Calculated lattice parameter a and maximum atomic spin moment for crystals of space group Pm-3m that contain oxygen

Calculated values of the lattice parameter a and maximum atomic spin moment for 6 crystals of space group Pm-3m that contain oxygen are collected in the table. The calculations used r2SCAN in the unnamed plane-wave code.

<table>
<tr><th>crystal</th><th>a (Å)</th><th>max. spin moment of an atom (μB)</th></tr>
<tr><td>VBe3O4</td><td>3.898</td><td>1.954</td></tr>
<tr><td>Mg3VO4</td><td>4.236</td><td>2.152</td></tr>
<tr><td>Ca3VO4</td><td>4.671</td><td>2.336</td></tr>
<tr><td>Sr3NiO4</td><td>4.980</td><td>1.689</td></tr>
<tr><td>Sr3VO4</td><td>4.984</td><td>2.493</td></tr>
<tr><td>Zr3VO8</td><td>5.009</td><td>0.989</td></tr>
</table>

For the lattice parameter a, the extremes are Zr3VO8 at 5.009 Å and VBe3O4 at 3.898 Å. Comparing the maximum atomic spin moment with the lattice parameter a does not reveal any clear pattern here. The series Mg3VO4 4.236 Å, Ca3VO4 4.671 Å, Sr3VO4 4.984 Å replaces one element by the next in its group, and each step raises the lattice parameter a.